### Computed distance to the site's neighbours and change in volume per atom for a set of point defects in crystals that contain magnesium

The table below lists the distance to the site's neighbours and change in volume per atom of 15 point defects in crystals that contain magnesium, all calculated with PET-OMat-S in UPET 0.3.1.

| crystal | crystal structure | defect | mean distance to neighbours (Å) | change in volume (%) |
|---|---|---|---|---|
| MgCN2 | P6_3/mmc | 25% B | 1.33 | 0.269 |
| MgZn5O6 | P3m1 | Al-doped, cell of 36 atoms | 1.82 | −0.149 |
| MgZn3O4 | Pm | 16.7% Al | 1.82 | 0.118 |
| MgZnO2 | Pmn2_1 | Fe-doped, cell of 32 atoms | 2.05 | 0.430 |
| MgZn4CdO6 | Cm | Mn-doped, cell of 24 atoms | 2.10 | 1.029 |
| Mg2HfSiO6 | R3 | Sb-doped, cell of 40 atoms | 2.12 | 0.537 |
| MgS | wurtzite | 4.17% As | 2.52 | 0.913 |
| Mg4AsBr3Cl2 | P-62m | Se-doped, cell of 30 atoms | 2.53 | 0.448 |
| MgZn2 | cubic Laves | Li-doped, cell of 24 atoms | 2.59 | −0.215 |
| MgZn4SeS4 | R3m | Sb-doped, cell of 30 atoms | 2.63 | 2.826 |
| Mg2SeS | F-43m | Cl-doped, cell of 32 atoms | 2.70 | 0.917 |
| MgGeSeS | Pmm2 | Sb-doped, cell of 32 atoms | 2.81 | 1.181 |
| Mg2Cd2SeS3 | Cmmm | Sb-doped, −1% biaxial strain in the (010) plane, cell of 32 atoms | 2.84 | 1.049 |
| MgSe | zinc blende | Sn-doped, cell of 54 atoms | 2.86 | 1.392 |
| Mg2Ge | antifluorite | Sb-doped, cell of 24 atoms | 2.94 | 2.846 |

In this set, no crystal exceeds Sb-doped Mg2Ge in change in volume per atom (2.846 %), and none falls below Li-doped MgZn2 (−0.215 %). There is a general tendency for the change in volume per atom to be larger where the distance to the site's neighbours is larger. A counterexample is provided by Li-doped MgZn2 and Fe-doped MgZnO2. With a distance to the site's neighbours of 2.59 Å, Li-doped MgZn2 lies above Fe-doped MgZnO2 at 2.05 Å, but its change in volume per atom, at −0.215 %, is smaller than the 0.430 % found for Fe-doped MgZnO2. A further exception involves Se-doped Mg4AsBr3Cl2 and Mn-doped MgZn4CdO6: Se-doped Mg4AsBr3Cl2 has the larger distance to the site's neighbours (2.53 Å against 2.10 Å), yet its change in volume per atom is smaller than that of Mn-doped MgZn4CdO6 (0.448 % against 1.029 %). If we separate out the 5 crystals that contain selenium, their mean change in volume per atom comes to 1.473 %, while the rest average 0.623 %. Compare Li-doped MgZn2 and Sb-doped MgZn4SeS4: the distance to the site's neighbours is 2.59 Å and 2.63 Å, nearly identical, whereas the change in volume per atom is −0.215 % and 2.826 %.